Results for crystals of space group P3m1 that contain sulfur: band gaps

The table lists the band gaps of 8 crystals of space group P3m1 that contain sulfur, as calculated at the WC level with Quantum ESPRESSO. All structures had been relaxed previously, using PBE+D3(BJ). Unlike the other quantities, the mean atomic mass follows from the composition alone and was not obtained from the calculations.

```
crystal,band gap (eV),mean atomic mass (u)
ZrWSe3S,0.00,90.67
TaMoSe2S2,0.00,83.16
TiWSe3S,0.00,83.45
HfTaSe2S2,0.00,96.92
In2SeS,0.38,85.17
WSeS,0.61,98.29
Ga2SeS,0.96,62.62
WMoSe3S,0.66,91.46
```

From the values obtained, no clear connection between the band gap and the mean atomic mass is found. It should be kept in mind that the synthesis of all these crystals is not demonstrated by such calculations, and some are known only on paper.